## A table of band gap and ionisation energy for single layers

All values in the table are calculated results: the band gap and ionisation energy of 10 single layers, obtained with r2SCAN in VASP. Before these calculations, the crystal structures had been relaxed with LDA.

```
crystal    band gap (eV)  ionisation energy (eV)
TaVGeS6              0.3                   5.647
TaVPbS6              0.6                   6.227
Sb4Te3S3             0.8                   5.083
Sb2TeS2              0.9                   5.208
Sb2Te3               0.9                   4.881
Ge4Se3S              1.1                   4.236
MnSnP2Se6            1.1                   5.106
Ge2SeS               1.2                   4.300
Ge4SeS3              1.3                   4.387
GeS                  1.5                   4.509
```

When we compare the ionisation energy with the band gap, we see that a higher ionisation energy usually comes with a smaller band gap. GeS and Ge4Se3S depart from this pattern. The ionisation energy is higher for GeS (4.509 eV) than for Ge4Se3S (4.236 eV), yet the band gap of GeS, at 1.5 eV, is larger than the 1.1 eV found for Ge4Se3S.

The band gap ranges from 0.3 eV for TaVGeS6 up to 1.5 eV for GeS. The 4 crystals that contain selenium have a mean band gap of 1.2 eV, compared with 0.8 eV for the others.